## Crystals that contain silver: volume per atom and density of states near the Fermi level

Below are 9 crystals that contain silver with their volume per atom and density of states near the Fermi level. All values were calculated with PW91 using VASP 6.6.1.

| crystal | structure | volume per atom (Å³) | DOS within 0.2 eV of the Fermi level (states/eV per atom) |
|---|---|---|---|
| Co2AgRh | P3m1 | 13.6 | 0.82 |
| AgMo | WC type | 16.6 | 0.77 |
| KAgMo2C2 | P-6m2 | 15.9 | 0.61 |
| Hf2CdAg | P4mm | 20.9 | 0.39 |
| Li2Ag | R3m | 17.6 | 0.36 |
| AgPt3B | P6/mmm | 15.0 | 0.35 |
| In2Ag3Sn2 | C2/m | 22.9 | 0.35 |
| MgAg | CsCl type | 18.5 | 0.29 |
| ScAgC2 | P4/nmm | 13.0 | 0.22 |

Density of states near the Fermi level ranges from 0.22 states/eV per atom for ScAgC2 to 0.82 states/eV per atom for Co2AgRh. Sorting by volume per atom gives no recognisable order in density of states near the Fermi level.